Computed effective electron mass and band gap for a set of crystals that contain niobium

This step of the workflow collects the effective electron mass and band gap of 7 crystals that contain niobium, each calculated with WC using GPAW.

\begin{tabular}{lrrr}
\hline
crystal & structure & electron mass (mₑ) & band gap (eV) \\
\hline
NbRhGe & half-Heusler & 0.197 & 0.631 \\
NbRhPb & half-Heusler & 0.210 & 0.807 \\
NbRhSi & half-Heusler & 0.174 & 0.439 \\
KNbO3 & cubic perovskite & 0.378 & 1.526 \\
Li2NbBiO6 & R3 & 0.730 & 1.616 \\
RbNbO3 & cubic perovskite & 0.378 & 1.462 \\
Cs2TaNbO6 & P4/mmm & 0.402 & 1.354 \\
\hline
\end{tabular}

- The band gap ranges from 0.439 eV for NbRhSi to 1.616 eV for Li2NbBiO6.
- In this table, a larger band gap mostly goes along with a larger effective electron mass.
- Cs2TaNbO6 and KNbO3 are one counterexample. The band gap of KNbO3 (1.526 eV) is larger than that of Cs2TaNbO6 (1.354 eV), but the effective electron mass of KNbO3 (0.378 mₑ) is smaller than that of Cs2TaNbO6 (0.402 mₑ).